Crystals that contain mercury compared by mean nearest-neighbour distance, formation energy and Fermi velocity

For 7 crystals that contain mercury, we calculated mean nearest-neighbour distance, formation energy and Fermi velocity with LDA, using VASP. The results are given in the following table. The mean atomic mass listed in the table is not a calculated result. It follows directly from the chemical formula.

```
crystal                mean nearest-neighbour distance (Å)  formation energy (eV/atom)  mean atomic mass (u)  mean Fermi velocity (×10⁵ m/s)
CdHgSb (half-Heusler)                                2.932                       0.138                144.92                           8.799
HgPd (P4/mmm)                                        2.817                      −0.252                153.50                           9.918
Hg2SeS (R-3m)                                        2.746                      −0.130                128.05                           5.945
CdHgS2 (R-3m)                                        2.686                      −0.354                 94.28                           4.323
NiCu2Hg (P4/mmm)                                     2.607                       0.073                 96.59                           5.809
Hg2H (CdI2 type)                                     2.379                       0.323                134.06                          11.497
CuHgO2 (P3m1)                                        1.965                      −0.479                 74.03                           1.982
```

The Fermi velocity and the formation energy tend to rise together: a higher Fermi velocity usually comes with a higher formation energy. An exception is found in HgPd and NiCu2Hg. The Fermi velocity is 9.918 ×10⁵ m/s for HgPd and 5.809 ×10⁵ m/s for NiCu2Hg, so HgPd has the higher Fermi velocity, while its formation energy, −0.252 eV/atom, is lower than that of NiCu2Hg, 0.073 eV/atom. Of all entries, CuHgO2 shows the lowest formation energy, −0.479 eV/atom, and Hg2H the highest, 0.323 eV/atom.